A table of formation energy and net spin moment per atom for crystals that contain lithium

The following table collects formation energy and net spin moment per atom for 13 crystals that contain lithium. These are calculated values, obtained with PBE+U using VASP 6.6.1. The column with the mean atomic mass is not calculated. Its values follow from the formula of each crystal.

| crystal | mean atomic mass (u) | formation energy (eV/atom) | net moment per atom (μB) |
|---|---|---|---|
| Li3Co2BiO6 (C2/m) | 36.97 | -1.714 | 0.0 |
| NaLiNi2O3 (P2_12_12_1) | 27.90 | -1.373 | 0.0 |
| KLiMnO2 (C2/m) | 26.59 | -1.867 | 0.0 |
| Li3YV4O12 (P1) | 25.27 | -2.605 | 0.1 |
| Li2V2NiO7 (P2_1) | 23.87 | -2.155 | 0.2 |
| Li2CrF6 (P4_2/mnm) | 19.98 | -2.965 | 0.2 |
| Li14MnFeO9 (P1) | 14.08 | -2.001 | 0.4 |
| Li3MgV8O16 (Cm) | 25.31 | -2.552 | 0.5 |
| CaLiFeF6 (P-31c) | 24.09 | -3.342 | 0.6 |
| K2LiGdCl6 (Fm-3m) | 45.51 | -2.452 | 0.7 |
| Li2Mn3CuO8 (R-3m) | 26.45 | -1.857 | 0.7 |
| NaLiMn2O4 (Imma) | 25.48 | -1.936 | 1.0 |
| LiEu2Ge2 (P4/mbm) | 91.22 | -0.486 | 2.9 |

If we take the 9 crystals that contain oxygen, their mean net spin moment per atom is 0.3 μB. For the remaining crystals it is 1.1 μB. In this table the mean atomic mass and the net spin moment per atom show no clear relation to each other.